Crystals with the half-Heusler structure: calculated band gaps

I ran PBE calculations in FLEUR for 6 crystals with the half-Heusler structure, and the table gives the band gaps that came out of them. All structures come from an earlier relaxation with r2SCAN. The column for mean atomic mass needs no calculation. It follows from the formula of each crystal.

| crystal | mean atomic mass (u) | band gap (eV) |
|---|---|---|
| KNaSe | 47 | 2.07 |
| RbNaSe | 62 | 1.83 |
| CsNaSe | 78 | 1.56 |
| ZrSeO | 62 | 0.92 |
| LuPtBi | 193 | 0.00 |
| LuAuSn | 164 | 0.00 |

Crystals with a higher mean atomic mass mostly have a smaller band gap. CsNaSe and ZrSeO go against this: with 78 u against 62 u, CsNaSe has the higher mean atomic mass, while its band gap (1.56 eV) is larger than that of ZrSeO (0.92 eV). The series KNaSe 2.07 eV, RbNaSe 1.83 eV, CsNaSe 1.56 eV differs in a single element, taken from successive rows of one group, and the band gap shrinks from each member to the next.

As a rule, PBE gives band gaps that are smaller than measured ones.